## Films that contain palladium: maximum atomic spin moment, density of states near the Fermi level and mean nearest-neighbour distance

This table holds calculated maximum atomic spin moment, density of states near the Fermi level and mean nearest-neighbour distance for 8 films that contain palladium. The method was PBEsol, and the program VASP 6.6.1.

\begin{tabular}{lrrrrr}
\hline
crystal & crystal structure & film & max. spin moment of an atom (μB) & DOS within 0.2 eV of the Fermi level (states/eV per atom) & mean nearest-neighbour distance (Å) \\
\hline
MnPdTe2(11-20) & P-3m1 & 6.2 Å & 3.49 & 0.514 & 2.642 \\
CoPd3Pt2(101) & – & 14 Å, Co at the surface & 2.13 & 1.538 & 2.641 \\
Co2NiPd(110) & Pmmm & 6.2 Å & 1.86 & 1.191 & 2.414 \\
FePd3(111) & Cu3Au type & 4.4 Å & 3.28 & 1.028 & 2.552 \\
Pd3Pt2Ru(101) & – & 14 Å, Ru at the surface & 0.18 & 1.722 & 2.668 \\
Co2Pd(100) & Immm & 6.5 Å & 1.98 & 1.065 & 2.406 \\
Ni2Pd(001) & C2/c & 8.4 Å & 0.78 & 1.687 & 2.490 \\
VPd3(100) & I4/mmm & 5.7 Å & 1.60 & 1.101 & 2.637 \\
\hline
\end{tabular}

In general, the density of states near the Fermi level is lower where the maximum atomic spin moment is larger. One departure from this concerns CoPd3Pt2(101) and VPd3(100). Although the maximum atomic spin moment of CoPd3Pt2(101) is larger, at 2.13 μB against 1.60 μB, its density of states near the Fermi level is higher, at 1.538 states/eV per atom against 1.101 states/eV per atom. The largest maximum atomic spin moment in the table is that of MnPdTe2(11-20), at 3.49 μB, and the smallest is that of Pd3Pt2Ru(101), at 0.18 μB.